Calculations with PBE0 in VASP 6.6.1 give the band gaps of 9 crystals that contain sulfur. The table collects the results. The geometries were not relaxed with the same method. They had been relaxed with PBE in advance. One column differs in kind. The mean atomic mass follows from the formula and is not a calculated result.

```
crystal,structure,band gap (eV),mean atomic mass (u)
BaLa3P3S,P-6m2,2.050,84.88
Ba3ZnP2S,P4/mmm,1.636,81.63
NbAg3S4,P-43m,3.316,68.09
Cr4AlCuS8,F-43m,2.281,39.64
NaBiS2,R-3m,2.778,74.02
TaCu3Te2S2,Cmm2,2.722,86.36
TaCu3S4,P-43m,3.725,62.48
Hg6Se5S,Cm,0.415,135.87
Pb6Se5S,P2/m,1.511,139.18
```

Crystals with a larger band gap tend to have a lower mean atomic mass. The rule is not strict. Compare NbAg3S4 and Cr4AlCuS8. The band gap of NbAg3S4 is larger, at 3.316 eV against 2.281 eV. Yet its mean atomic mass is higher: 68.09 u against 39.64 u.

Among these crystals, the band gap of TaCu3S4 is largest, namely 3.725 eV. That of Hg6Se5S is smallest, namely 0.415 eV. Consider the 3 crystals that contain copper. Their mean band gap is 2.909 eV. The remaining crystals average 1.951 eV.